Using Quantum ESPRESSO with LDA, we computed the band gaps of 16 crystals of 5 elements. The table gives the values. We did not relax the structures again. They had been relaxed earlier with r2SCAN. We did not compute the mean atomic mass. It was obtained from the chemical formula.

| crystal | mean atomic mass (u) | band gap (eV) |
|---|---|---|
| NiPd3Pt2SiGe2 (Pm) | 104.61 | 0.00 |
| BaSrHfVO6 (F-43m) | 55.04 | 0.00 |
| ZrHfTi2Si4Ge4 (C222) | 64.03 | 0.00 |
| BaSrNbPbO6 (Pmmm) | 62.10 | 0.00 |
| NiPd3Pt2Si2Ge (Pm) | 99.66 | 0.00 |
| Zr2HfMoC2N2 (Pm) | 63.62 | 0.00 |
| GaCd2AgSe2S2 (Fmm2) | 78.06 | 0.47 |
| Al3B3SbP2N3 (P31m) | 28.26 | 0.56 |
| Cs2K3AgTeO2 (P-4m2) | 72.29 | 1.06 |
| Al3GaIn2As3P3 (Cm) | 58.17 | 1.10 |
| HfSiGeSnO8 (Cmm2) | 43.83 | 2.14 |
| NaSrHfNbO6 (F-43m) | 47.80 | 2.48 |
| ScAl6Ga4InN12 (P1) | 32.03 | 2.74 |
| La3Y3TaNbO14 (P1) | 53.70 | 3.18 |
| CaH2CClO3 (C2/m) | 17.19 | 3.50 |
| BaCaZrHfO6 (I-4) | 54.31 | 3.83 |

We split the table into the 8 crystals that contain oxygen and the rest. Their mean band gaps were 2.02 eV and 0.61 eV. As a tendency, a larger band gap went with a lower mean atomic mass in this table. Comparing Cs2K3AgTeO2 with BaSrHfVO6 gave an exception. Cs2K3AgTeO2 had a larger band gap, 1.06 eV against 0.00 eV, and still a mean atomic mass that was higher, 72.29 u against 55.04 u.